The volume per atom, density of states near the Fermi level and longitudinal speed of sound of crystals of space group Amm2

The following table gathers calculated volume per atom, density of states near the Fermi level and longitudinal speed of sound for 13 crystals of space group Amm2. The calculations were performed in the unnamed plane-wave code at the PBEsol level. The mean atomic mass is not a result of the calculations but follows directly from the chemical formula.

| crystal | mean atomic mass (u) | volume per atom (Å³) | DOS within 0.2 eV of the Fermi level (states/eV per atom) | longitudinal speed of sound (km/s) |
|---|---|---|---|---|
| V3CN2 | 32.14 | 9.21 | 0.288 | 9.4 |
| Ta2VN3 | 75.81 | 9.94 | 0.113 | 7.4 |
| TaNbVN3 | 61.14 | 9.94 | 0.146 | 8.1 |
| TiTaNbN3 | 60.62 | 10.28 | 0.484 | 7.8 |
| ZrNb3CN3 | 53.00 | 11.01 | 0.348 | 8.1 |
| Ta2NbCN2 | 82.47 | 11.45 | 0.230 | 6.7 |
| Nb3CN2 | 53.12 | 11.49 | 0.260 | 8.1 |
| W2Si3Ge | 87.43 | 13.74 | 0.114 | 6.7 |
| Pd5PtSi3 | 90.16 | 13.98 | 0.201 | 5.2 |
| WMoSi2Ge2 | 80.20 | 14.08 | 0.138 | 6.8 |
| Ti2Pd3MoGe3 | 80.98 | 15.12 | 0.757 | 5.7 |
| Ti2TaPd3Ge3 | 90.43 | 15.32 | 0.504 | 5.4 |
| AlInBi2 | 139.94 | 27.21 | 0.361 | 3.2 |

A higher longitudinal speed of sound tends to go with a lower mean atomic mass in this table. Compare W2Si3Ge with Ti2Pd3MoGe3: the longitudinal speed of sound is higher for W2Si3Ge (6.7 km/s, against 5.7 km/s), whereas the mean atomic mass is higher (87.43 u, against 80.98 u). Of the crystals in the table, V3CN2 has the highest longitudinal speed of sound, at 9.4 km/s, and AlInBi2 the lowest, at 3.2 km/s. Averaged over the 7 crystals that contain nitrogen, the longitudinal speed of sound is 7.9 km/s, compared with 5.5 km/s for the others.